### Crystals of space group C222 that contain silicon and their calculated density and lattice parameter b

This table gives the density and lattice parameter b of 7 crystals of space group C222 that contain silicon as calculated with r2SCAN in the unnamed plane-wave code.

```
crystal,density (g/cm³),b (Å)
ZrSi2O6,2.636,9.908
HfSi2O6,3.624,9.827
TiSi2O6,2.371,9.406
Zr3TiSi4Ge4,5.984,8.973
ZrTaMo2Si8,6.579,8.603
Ti3TaSi8,5.405,8.544
HfTa2Si6,8.795,8.330
```

In the density column, the top value is found for HfTa2Si6 and the bottom value for TiSi2O6, 8.795 g/cm³ and 2.371 g/cm³ respectively. In most pairs of crystals, the one with the higher density has the smaller lattice parameter b. The tendency does not hold for ZrSi2O6 compared with TiSi2O6. With 2.636 g/cm³ its density is higher than the 2.371 g/cm³ of TiSi2O6, while its lattice parameter b of 9.908 Å is larger than 9.406 Å. A mean density of 2.877 g/cm³ is found for the 3 crystals that contain oxygen, compared with 6.691 g/cm³ for all others.